### Crystals that contain tellurium and their minimum optical phonon frequency and volume per atom

For 7 crystals that contain tellurium, the minimum optical phonon frequency and volume per atom were calculated with r2SCAN, using VASP. The results are given in the following table.

| crystal | structure | min. optical phonon at Γ (cm⁻¹) | volume per atom (Å³) |
|---|---|---|---|
| La2TeS2 | P-3m1 | 77 | 30.49 |
| InCuTe2 | I-42d | 50 | 30.32 |
| Mg4TeSeS2 | P3m1 | 39 | 25.99 |
| Cd4TeS3 | P-4m2 | 34 | 27.67 |
| Mg2TeS | P3m1 | 68 | 27.74 |
| CdHgTeSe | Pmm2 | 19 | 32.28 |
| GaAuTe2 | I-42d | 21 | 30.02 |

Ordering the crystals by minimum optical phonon frequency did not bring their volume per atom into any evident pattern.